Below are the minimum direct gaps of 9 crystals of space group P3m1. They were calculated with G0W0@PBE. The program was ABINIT. The geometries come from an earlier relaxation with LDA, a separate method. The formula of each crystal gives its mean atomic mass. No calculation is involved in that value.

```json
[
  {"crystal": "Ga2CS", "mean atomic mass (u)": 46, "minimum direct gap (eV)": 2.2},
  {"crystal": "YInN2", "mean atomic mass (u)": 58, "minimum direct gap (eV)": 1.2},
  {"crystal": "AlGaSbAs", "mean atomic mass (u)": 73, "minimum direct gap (eV)": 0.8},
  {"crystal": "GaInN2", "mean atomic mass (u)": 53, "minimum direct gap (eV)": 0.9},
  {"crystal": "InAlN2", "mean atomic mass (u)": 42, "minimum direct gap (eV)": 1.9},
  {"crystal": "Al2CS", "mean atomic mass (u)": 25, "minimum direct gap (eV)": 3.2},
  {"crystal": "ScGa2N3", "mean atomic mass (u)": 38, "minimum direct gap (eV)": 3.1},
  {"crystal": "ScInN2", "mean atomic mass (u)": 47, "minimum direct gap (eV)": 2.3},
  {"crystal": "GaBSbP", "mean atomic mass (u)": 58, "minimum direct gap (eV)": 1.5}
]
```

No crystal in the table has a minimum direct gap above that of Al2CS, which is 3.2 eV. None has a minimum direct gap below that of AlGaSbAs, which is 0.8 eV. As a rule, a larger minimum direct gap goes with a lower mean atomic mass in this table. Compare ScInN2 with InAlN2. The minimum direct gap is larger for ScInN2 (2.3 eV against 1.9 eV). The mean atomic mass is higher for ScInN2 (47 u against 42 u). This runs against the tendency.